# Table of mean nearest-neighbour distance and surface energy: films with (100) faces that contain aluminium

For 8 films with (100) faces that contain aluminium, mean nearest-neighbour distance and surface energy were calculated with PET-MAD-S 1.6, using UPET. The table gives the results.

```
crystal,crystal structure,film,mean nearest-neighbour distance (Å),surface energy (J/m²)
Al3Ga2As4P(100),I-4m2,4.0 Å,2.371,0.7
AlIn6(100),C2/m,5.8 Å,3.055,0.4
Al2B3As5(100),C2,4.1 Å,2.111,1.2
Al3Ga2Sb5(100),C2,4.8 Å,2.747,1.0
Al2InAs2P(100),I-4m2,6.1 Å,2.441,0.8
GaAlAs2(100),Pmn2_1,8.1 Å,2.435,0.8
AlAg(100),P2/m,8.6 Å,2.685,1.1
TaAl3(100),I4/mmm,15.3 Å,2.707,2.2
```

Across these crystals, surface energy does not follow mean nearest-neighbour distance in any clear way. The mean nearest-neighbour distance ranges from 2.111 Å for Al2B3As5(100) to 3.055 Å for AlIn6(100).